## Crystals with the Heusler structure: calculated Young's modulus, linear thermal expansion coefficient at 300 K, lattice parameter a and Fermi velocity

We calculated the Young's modulus, linear thermal expansion coefficient at 300 K, lattice parameter a and Fermi velocity of 10 crystals with the Heusler structure with LDA, using VASP 6.6.1, and collect the results in the table below.

```
crystal,Young's modulus (GPa),linear thermal expansion at 300 K (×10⁻⁶/K),a (Å),mean Fermi velocity (×10⁵ m/s)
TiNbRu2,199.8,7.36,6.1498,3.269
LiAlCu2,127.2,16.85,5.7546,11.182
LiGa2Ir,118.7,12.22,5.9688,8.262
LiGa2Rh,116.8,13.84,5.9341,8.487
LiAlAu2,108.4,16.88,6.1563,13.029
LiAlAg2,104.5,17.90,6.1677,12.333
LiPd2Sn,68.3,12.92,6.1994,8.825
Li2MgIn,62.3,30.04,6.5306,10.004
Li2MgTl,54.8,33.80,6.5605,10.074
Li2MgPb,54.0,30.87,6.6731,8.672
```

In general, the Young's modulus decreases as the lattice parameter a increases, so that a larger lattice parameter a mostly goes with a lower Young's modulus. Comparing TiNbRu2 and LiGa2Rh shows a deviation from this behaviour, since TiNbRu2 combines a larger lattice parameter a (6.1498 Å against 5.9341 Å) with a Young's modulus that is higher (199.8 GPa against 116.8 GPa).